We calculated the formation energy and band gap of 11 crystals of space group R3. The method was PBE+D3(BJ), and the program was GPAW. The results are in the table. The mean atomic mass in the table followed directly from each formula.

| crystal | formation energy (eV/atom) | band gap (eV) | mean atomic mass (u) |
|---|---|---|---|
| ScAlCl6 | -1.9604 | 3.72 | 35.6 |
| TaNbH2O6 | -1.7408 | 2.68 | 37.2 |
| BSbN2 | -0.3313 | 2.37 | 40.1 |
| TaNbH2S6 | -0.5623 | 0.00 | 46.8 |
| TaNbH2Se6 | -0.3151 | 0.00 | 75.0 |
| TiPbBr6 | -1.2918 | 1.42 | 91.8 |
| AsPI6 | -0.4608 | 1.86 | 108.4 |
| CrWGe2Te6 | 0.0093 | 0.00 | 114.7 |
| ZrZnI6 | -1.0838 | 1.39 | 114.8 |
| ZrHfTiTe6 | -0.7928 | 0.00 | 120.4 |
| Pt3TeSe5 | -0.3688 | 0.00 | 123.1 |

Mean atomic mass and band gap tended to move in opposite directions. A higher mean atomic mass usually came with a smaller band gap. An exception appeared with AsPI6. Its mean atomic mass of 108.4 u exceeded the 46.8 u of TaNbH2S6. Its band gap of 1.86 eV was nonetheless larger than that of TaNbH2S6, which was 0.00 eV. Among the crystals that contain tellurium, 3 in all, the band gap averaged 0.00 eV. The remaining crystals averaged 1.68 eV. These were calculated crystals. The calculations did not show that all can be made, and some exist only on paper.